**Computed minimum direct gaps across crystals that contain selenium**

Here are calculated values for 7 crystals that contain selenium, covering minimum direct gaps, obtained with LDA using GPAW. Before these calculations, all structures had been relaxed with PBE+D3(BJ). Unlike the other columns, the mean atomic mass is simply worked out from the formula.

| crystal | structure | mean atomic mass (u) | minimum direct gap (eV) |
|---|---|---|---|
| GeAsSe | Pnna | 76 | 1.212 |
| AgBiP2Se6 | R-3 | 85 | 1.114 |
| GaSe | R3m | 74 | 0.575 |
| Sc2Sb2Te5Se | Cm | 105 | 0.551 |
| Sb4Te3Se3 | Pmn2_1 | 111 | 0.427 |
| Bi3Te2Se | P3m1 | 160 | 0.250 |
| GaIn3Se4 | P2_1/m | 91 | 0.199 |

The minimum direct gap is largest for GeAsSe, at 1.212 eV, and smallest for GaIn3Se4, at 0.199 eV. There is a general tendency for the minimum direct gap to be smaller where the mean atomic mass is higher, with some exceptions. This does not hold for Sb4Te3Se3 and GaIn3Se4: the mean atomic mass of Sb4Te3Se3 is higher (111 u compared with 91 u), but its minimum direct gap is larger, 0.427 eV against 0.199 eV. Splitting the table, the 3 crystals that contain tellurium come to a mean minimum direct gap of 0.409 eV, and the others to 0.775 eV.